**Reading a table of mean nearest-neighbour distance, lattice parameter c and density for crystals of space group R-3c**

We calculated the mean nearest-neighbour distance, lattice parameter c and density of 8 crystals of space group R-3c with LAK, running the calculations in VASP 6.6.1. The table gathers the results. One column needs no calculation at all: the mean atomic mass comes straight from the formula.

```json
[
  {"crystal": "NaNO3", "mean nearest-neighbour distance (Å)": 1.48, "c (Å)": 15.8476, "mean atomic mass (u)": 17.00, "density (g/cm³)": 2.4},
  {"crystal": "AlBO3", "mean nearest-neighbour distance (Å)": 1.49, "c (Å)": 13.8259, "mean atomic mass (u)": 17.16, "density (g/cm³)": 3.6},
  {"crystal": "YAlO3", "mean nearest-neighbour distance (Å)": 1.97, "c (Å)": 12.7208, "mean atomic mass (u)": 32.78, "density (g/cm³)": 5.3},
  {"crystal": "Ca4PdO6", "mean nearest-neighbour distance (Å)": 2.18, "c (Å)": 11.2776, "mean atomic mass (u)": 32.98, "density (g/cm³)": 4.2},
  {"crystal": "AgNO3", "mean nearest-neighbour distance (Å)": 1.51, "c (Å)": 16.7380, "mean atomic mass (u)": 33.97, "density (g/cm³)": 4.2},
  {"crystal": "InBO3", "mean nearest-neighbour distance (Å)": 1.54, "c (Å)": 15.6365, "mean atomic mass (u)": 34.73, "density (g/cm³)": 5.4},
  {"crystal": "TaHO3", "mean nearest-neighbour distance (Å)": 1.58, "c (Å)": 14.4163, "mean atomic mass (u)": 45.99, "density (g/cm³)": 8.4},
  {"crystal": "TaAgO3", "mean nearest-neighbour distance (Å)": 2.11, "c (Å)": 13.8519, "mean atomic mass (u)": 67.36, "density (g/cm³)": 8.9}
]
```

In this table, lattice parameter c and mean nearest-neighbour distance tend to pull against each other, with a larger lattice parameter c in most cases pairing with a smaller mean nearest-neighbour distance. InBO3 and AlBO3 run against this tendency. InBO3 has the larger lattice parameter c of the two (15.6365 Å and 13.8259 Å), while its mean nearest-neighbour distance is larger (1.54 Å and 1.49 Å). For AlBO3, the lattice parameter c is 13.8259 Å and the mean nearest-neighbour distance is 1.49 Å. For TaAgO3, the lattice parameter c is 13.8519 Å, close to that of AlBO3, but the mean nearest-neighbour distance is 2.11 Å.